This table gives the volume per atom and density of 7 crystals of space group I-42m. The values are results of calculations with PET-MAD-S 1.6 in UPET. The mean atomic mass in the table was not computed. It is fixed by the chemical formula.

| crystal | volume per atom (Å³) | density (g/cm³) | mean atomic mass (u) |
|---|---|---|---|
| Tl2CdGeTe4 | 32.827 | 6.982 | 138 |
| ZnBePb2As4 | 25.151 | 6.507 | 99 |
| MgZn3Te4 | 29.730 | 5.103 | 91 |
| NaLiGa2Te4 | 32.031 | 4.405 | 85 |
| ZnAu2SiS4 | 20.331 | 6.285 | 77 |
| HfSn3O8 | 11.365 | 8.068 | 55 |
| TiCu4S4 | 17.238 | 4.606 | 48 |

The volume per atom reaches its maximum for Tl2CdGeTe4 and its minimum for HfSn3O8. The two values are 32.827 Å³ and 11.365 Å³. On the whole, the volume per atom is larger where the mean atomic mass is higher. This is a tendency, not a law. ZnBePb2As4 is an exception. Its mean atomic mass is higher than that of NaLiGa2Te4 (99 u against 85 u). Yet its volume per atom, 25.151 Å³, is smaller than that of NaLiGa2Te4, 32.031 Å³.